## Crystals that contain lanthanum: maximum zone-centre phonon frequency without LO shift, minimum optical phonon frequency, mean nearest-neighbour distance and minimum direct gap

Below are the maximum zone-centre phonon frequency without LO shift, minimum optical phonon frequency, mean nearest-neighbour distance and minimum direct gap of 11 crystals that contain lanthanum. All values come from r2SCAN calculations run in the unnamed code.

```
crystal                    max. phonon at Γ, no LO shift (cm⁻¹)  min. optical phonon at Γ (cm⁻¹)  mean nearest-neighbour distance (Å)  minimum direct gap (eV)
La2AsClF2 (P4mm)                                          303.2                               71                               2.6861                     0.60
LaAlO3 (cubic perovskite)                                 663.9                              157                               2.0503                     4.14
La2O3 (R-3)                                               542.1                               97                               2.3848                     4.26
Ba2LaTaO6 (Fm-3m)                                         824.9                             -141                               2.2454                     4.06
LaClO (P4/nmm)                                            463.7                              115                               2.6523                     4.57
KLaHf2S6 (P4/mmm)                                         446.4                              -94                               2.6626                     1.24
La4CdS6O (P6_3mc)                                         375.4                               39                               2.5914                     2.83
LaTaSi2O8 (I-4m2)                                        1053.3                               96                               1.7390                     3.55
LaSc2AlO6 (R3)                                            694.1                               80                               2.0153                     4.88
La2BiClF2 (P4mm)                                          276.8                               53                               2.7433                     0.47
LaCuO2 (R-3m)                                             651.8                              115                               1.9578                     2.75
```

The mean nearest-neighbour distance is largest for La2BiClF2 (2.7433 Å) and smallest for LaTaSi2O8 (1.7390 Å). The mean nearest-neighbour distance and the maximum zone-centre phonon frequency without LO shift tend to move in opposite directions: a larger mean nearest-neighbour distance usually goes with a lower maximum zone-centre phonon frequency without LO shift. The tendency does not hold for Ba2LaTaO6 and LaCuO2. Although the mean nearest-neighbour distance of Ba2LaTaO6, 2.2454 Å, is larger than that of LaCuO2, 1.9578 Å, its maximum zone-centre phonon frequency without LO shift of 824.9 cm⁻¹ is higher than the 651.8 cm⁻¹ of LaCuO2.

In this table, a negative phonon frequency stands for an imaginary one and indicates that the structure is unstable as given.